# Table of effective hole mass, minimum optical phonon frequency and volume per atom for crystals that contain oxygen

In the table, 11 crystals that contain oxygen are listed together with their effective hole mass, minimum optical phonon frequency and volume per atom, obtained from PBEsol calculations performed in GPAW 26.7.0. No calculation is involved in the mean atomic mass, which is determined by the formula.

| crystal | hole mass (mₑ) | min. optical phonon at Γ (cm⁻¹) | volume per atom (Å³) | mean atomic mass (u) |
|---|---|---|---|---|
| LaAgO2 (R-3m) | 1.3 | 87.0 | 18.986 | 70 |
| ZrHf2SnO8 (I-42m) | 1.5 | 54.3 | 11.121 | 58 |
| MgSiO3 (R32) | 2.7 | 219.3 | 8.790 | 20 |
| ZrHfPb2O6 (P4mm) | 0.6 | −83.2 | 14.257 | 78 |
| ZrHfO4 (Cmmm) | 2.0 | 109.3 | 12.591 | 56 |
| SrCa3O4 (C2/m) | 0.8 | 141.2 | 14.449 | 34 |
| GeO2 (rutile) | 1.3 | 142.0 | 9.485 | 35 |
| TiSi3O8 (Cmmm) | 1.5 | 141.7 | 8.558 | 22 |
| ZrTiGe2O6 (I4mm) | 0.6 | −183.4 | 13.098 | 38 |
| Cu3AgO2 (R-3m) | 0.5 | 79.8 | 13.827 | 55 |
| Ba2TiPbO6 (P4/mmm) | 1.2 | −308.5 | 14.114 | 63 |

When the crystals are compared in pairs, the one with the higher minimum optical phonon frequency usually has the lower mean atomic mass. This does not hold for LaAgO2 compared with ZrTiGe2O6. With a higher minimum optical phonon frequency, 87.0 cm⁻¹ versus −183.4 cm⁻¹, LaAgO2 nonetheless has a higher mean atomic mass, 70 u versus 38 u. The lowest minimum optical phonon frequency was calculated for Ba2TiPbO6, −308.5 cm⁻¹, whereas MgSiO3 reaches the highest minimum optical phonon frequency in the set, 219.3 cm⁻¹. The mean minimum optical phonon frequency is −116.7 cm⁻¹ among the 3 crystals that contain titanium and 93.7 cm⁻¹ among those that do not.

The phonon frequencies are tabulated with imaginary values given as negative numbers. Any negative value therefore means that the structure is not stable in this form.